### Calculated change in volume per atom, distance to the site's neighbours and density of states near the Fermi level for point defects in crystals that contain molybdenum

This brief covers 8 point defects in crystals that contain molybdenum. Their change in volume per atom, distance to the site's neighbours and density of states near the Fermi level were calculated with PBEsol, run in the unnamed code.

```
crystal	crystal structure	defect	change in volume (%)	mean distance to neighbours (Å)	DOS within 0.4 eV of the Fermi level (states/eV per atom)
Mo5Si3	I4/mcm	Ge-doped, cell of 48 atoms	0.340	2.583	0.648
MoN	P6_3/mmc	6.25% Na	0.208	2.236	0.370
TaMo3N4	C2/m	16.7% W	0.167	2.173	0.422
Mo2C	P-31m	N-doped, cell of 27 atoms	-0.320	2.079	0.663
NbMo3As4	Pm	P-doped, −1% biaxial strain in the (001) plane, cell of 32 atoms	-0.358	2.623	0.568
WMoSi4	C2/m	16.7% Fe	-0.805	2.568	0.153
Ta2WMoP4	Amm2	O-doped, cell of 24 atoms	-1.645	2.442	0.390
W7Mo	P-4m2	7.14% Mn	-2.077	2.760	0.579
```

Sorting by change in volume per atom does not bring the density of states near the Fermi level into any clear order. Values of density of states near the Fermi level range from 0.153 states/eV per atom for WMoSi4 with 16.7% Fe to 0.663 states/eV per atom for N-doped Mo2C. Splitting the table, the 3 crystals that contain tungsten give a mean density of states near the Fermi level of 0.374 states/eV per atom, and the rest give 0.534 states/eV per atom.